**Minimum direct gap and mean nearest-neighbour distance in crystals of space group P6_3/mmc, computed values**

The table lists minimum direct gap and mean nearest-neighbour distance for 13 crystals of space group P6_3/mmc, all calculated at the LDA level with VASP 6.6.1.

```
crystal  minimum direct gap (eV)  mean nearest-neighbour distance (Å)
NaNbSe2                      1.3                                 2.66
SnO2                         1.8                                 1.90
WS2                          1.9                                 2.39
K2Te                         1.5                                 3.41
SiGe                         0.6                                 2.36
NaNbO2                       1.8                                 2.18
AlCuO2                       2.6                                 1.85
BaS                          2.4                                 3.04
NaNbS2                       1.4                                 2.54
InSe                         0.3                                 2.62
LiTaO2                       1.9                                 2.09
ScInS3                       1.0                                 2.50
K2S                          2.3                                 3.11
```

Here the mean nearest-neighbour distance gives no useful hint about the minimum direct gap. Down one group of the periodic table the mean nearest-neighbour distance goes up step by step: NaNbO2 2.18 Å, NaNbS2 2.54 Å, NaNbSe2 2.66 Å. Between AlCuO2 (1.85 Å) and K2Te (3.41 Å) lies the whole spread of mean nearest-neighbour distance in this table.